### A look at maximum shift of a host atom and outward shift of the neighbours in point defects in crystals that contain germanium

What follows are the calculated maximum shift of a host atom and outward shift of the neighbours of 7 point defects in crystals that contain germanium. The method was PBE, and the program was Quantum ESPRESSO.

```
crystal,crystal structure,defect,max. shift of a host atom (Å),mean outward shift of neighbours (Å)
SiGe2,P3m1,"Ge vacancy (next to 1 Ge and 3 Si), cell of 23 atoms",2.57,-0.6
GeSe2,I-42d,"Ge vacancy, cell of 23 atoms",0.91,-0.7
TiPtGe,half-Heusler,"Pt-on-Ti antisite, cell of 24 atoms",0.05,0.0
GeSe,R3m,"Se-on-Ge antisite, cell of 32 atoms",0.24,0.2
Zr3Ge3N8,R3,"Ge vacancy, cell of 27 atoms",0.95,0.5
PdIrGe,P4/nmm,"Pd vacancy, cell of 23 atoms",0.22,-0.2
GeO2,P4_2/mnm,"Ge vacancy, cell of 23 atoms",0.11,0.1
```

For this set of crystals, the maximum shift of a host atom does not track the outward shift of the neighbours. The outward shift of the neighbours spans a range from -0.7 Å for the Ge vacancy in GeSe2 to 0.5 Å for the Ge vacancy in Zr3Ge3N8.